### Calculated lattice parameter a, Young's modulus, transverse speed of sound and bulk modulus of crystals of space group P2/m that contain nitrogen

The values below are calculated, not measured. They give the lattice parameter a, Young's modulus, transverse speed of sound and bulk modulus of 8 crystals of space group P2/m that contain nitrogen, from SevenNet-l3i5 runs in SevenNet.

| crystal | a (Å) | Young's modulus (GPa) | transverse speed of sound (km/s) | bulk modulus (GPa) |
|---|---|---|---|---|
| YAl2InN4 | 5.36 | 228 | 3.9 | 192.9 |
| HfTiTa2N4 | 5.36 | 238 | 2.6 | 291.7 |
| YSc2AlN4 | 5.58 | 259 | 4.7 | 197.1 |
| YAl2GaN4 | 5.26 | 261 | 4.3 | 213.6 |
| HfV2MoN4 | 4.96 | 270 | 3.4 | 258.1 |
| YSc2N3 | 5.71 | 298 | 5.0 | 180.9 |
| HfWMo2N4 | 5.01 | 306 | 3.1 | 303.2 |
| TiMo3N4 | 4.97 | 315 | 3.8 | 308.5 |

Crystals with a higher bulk modulus mostly have a smaller lattice parameter a. There are exceptions. Compare HfWMo2N4 and HfV2MoN4: bulk modulus 303.2 GPa and 258.1 GPa, lattice parameter a 5.01 Å and 4.96 Å. Here the crystal with the higher bulk modulus has the larger lattice parameter a, against the trend. The lattice parameter a is largest for YSc2N3 (5.71 Å) and smallest for HfV2MoN4 (4.96 Å).